**Crystals with the zinc-blende structure compared by density of states near the Fermi level, Fermi velocity and lattice parameter a**

For 7 crystals with the zinc-blende structure, the density of states near the Fermi level, Fermi velocity and lattice parameter a listed here come from calculations with revPBE, carried out in GPAW 26.7.0.

```
crystal  DOS within 0.2 eV of the Fermi level (states/eV per atom)  mean Fermi velocity (×10⁵ m/s)  a (Å)
GePb                                                           0.2                           7.648   6.48
TaC                                                            0.4                           6.824   4.85
PtGe                                                           0.4                           9.053   5.66
YTe                                                            0.7                           4.430   6.91
ZrAs                                                           0.7                           4.182   6.08
TaGe                                                           0.9                           3.611   5.89
NbP                                                            1.1                           2.908   5.60
```

- Of all the crystals listed, YTe has the largest lattice parameter a, namely 6.91 Å, and TaC the smallest, namely 4.85 Å.
- In this set of crystals, the density of states near the Fermi level does not appear to depend in any clear way on the lattice parameter a.
- Although PtGe and NbP share almost the same lattice parameter a, namely 5.66 Å and 5.60 Å, they differ markedly in density of states near the Fermi level, with 0.4 states/eV per atom and 1.1 states/eV per atom.